### How crystals of space group P2/m compare: density of states near the Fermi level, lattice parameter b, lattice parameter c and volume per atom

This table covers 6 crystals of space group P2/m. Its columns show the density of states near the Fermi level, lattice parameter b, lattice parameter c and volume per atom. Each value is the result of a calculation with rVV10, done in VASP 6.6.1.

| crystal | DOS within 0.2 eV of the Fermi level (states/eV per atom) | b (Å) | c (Å) | volume per atom (Å³) |
|---|---|---|---|---|
| ZrTiSe4 | 0.215 | 3.711 | 6.433 | 24.307 |
| TiSnSe4 | 0.345 | 3.738 | 6.758 | 25.175 |
| PtWSe2S2 | 0.562 | 3.504 | 6.528 | 21.415 |
| VSnAs2Cl2 | 0.564 | 3.309 | 7.821 | 22.856 |
| NbPtSe4 | 0.623 | 3.716 | 6.424 | 23.378 |
| IrOsS4 | 0.917 | 3.535 | 6.209 | 18.384 |

Sort the crystals by density of states near the Fermi level, and the volume per atom mostly falls as you go. The tendency does not hold for NbPtSe4 and PtWSe2S2. With 0.623 states/eV per atom against 0.562 states/eV per atom, NbPtSe4 has the higher density of states near the Fermi level, but with 23.378 Å³ against 21.415 Å³, its volume per atom is larger. At the top for density of states near the Fermi level stands IrOsS4, with 0.917 states/eV per atom. At the bottom stands ZrTiSe4, with 0.215 states/eV per atom.